The table below lists the bulk modulus, volume per atom and transverse speed of sound of 9 crystals of space group Pm-3m, all of which were calculated with MACE-MPA-0 in MACE.

| crystal | bulk modulus (GPa) | volume per atom (Å³) | transverse speed of sound (km/s) |
|---|---|---|---|
| TiNb3C4 | 312.4 | 11.106 | 5.2 |
| Hf3MoC4 | 312.0 | 11.962 | 4.2 |
| Cd4SO3 | 115.4 | 15.327 | 2.4 |
| LiAg2Sn | 55.2 | 18.647 | 1.4 |
| Sc3BBi | 65.2 | 20.485 | 3.0 |
| Al3InSe4 | 52.8 | 22.011 | 2.2 |
| GaIn3As4 | 65.6 | 22.450 | 2.1 |
| ZnPb3Se4 | 46.6 | 27.726 | 1.7 |
| Ba3PbS4 | 43.1 | 31.989 | 2.3 |

The volume per atom ranges from 11.106 Å³ for TiNb3C4 up to 31.989 Å³ for Ba3PbS4. In most cases, the crystals whose bulk modulus is higher are those whose volume per atom is smaller. Against this trend, GaIn3As4 combines a higher bulk modulus than LiAg2Sn (65.6 GPa versus 55.2 GPa) with a volume per atom that is larger (22.450 Å³ versus 18.647 Å³).